The values of band gaps below were calculated, not measured. They cover 11 crystals that contain bromine and were obtained with GLLB-SC in GPAW 26.7.0. All structures come from an earlier relaxation with rev-vdW-DF2. The mean atomic mass column is derived from the formula alone.

```
crystal   structure  band gap (eV)  mean atomic mass (u)
MgZnBr4        P2/m          5.233                  68.2
PbBr2        P6_3mc          4.521                 122.3
HBr          Cmc2_1          7.753                  40.5
ZnCdBr4        P2/m          4.720                  82.9
MoBr2O2          Cc          1.987                  57.6
PbBr2          R-3m          4.518                 122.3
PbIBr          P3m1          4.085                 138.0
SnPb3Br8      P-6m2          4.025                 115.0
PbIBr           R3m          4.113                 138.0
Cd3SnBr8      P-6m2          2.695                  91.3
Ga2PBr          R3m          2.232                  62.6
```

The band gap ranges from 1.987 eV for MoBr2O2 to 7.753 eV for HBr. The band gap and the mean atomic mass show no clear relation in this table.